Computed values of minimum direct gap, volume per atom and lattice parameter c for crystals of space group P2_1

For 6 crystals of space group P2_1, the minimum direct gap, volume per atom and lattice parameter c were calculated with PBEsol, using CP2K 2026.2, and the results are collected in the following table.

```
crystal	minimum direct gap (eV)	volume per atom (Å³)	c (Å)
SiGeO4	4.3	15.687	5.1229
SnSiO4	2.8	17.489	7.5269
ZrTiO4	2.7	10.248	5.1090
ZrNbNO3	2.6	11.216	5.2816
HfNbNO3	2.6	10.986	5.2490
TiNbNO3	2.2	10.171	5.1132
```

On the whole, a larger volume per atom is accompanied by a larger minimum direct gap, though some exceptions occur. The trend does not hold for ZrNbNO3 and ZrTiO4: although ZrNbNO3 has the larger volume per atom of the two (11.216 Å³ against 10.248 Å³), its minimum direct gap of 2.6 eV is smaller than the 2.7 eV of ZrTiO4. If the crystals that contain niobium are taken separately, 3 in number, their mean minimum direct gap is found to be 2.5 eV, compared with 3.3 eV for the remainder. The largest minimum direct gap in the table is found for SiGeO4, at 4.3 eV, and the smallest minimum direct gap for TiNbNO3, at 2.2 eV.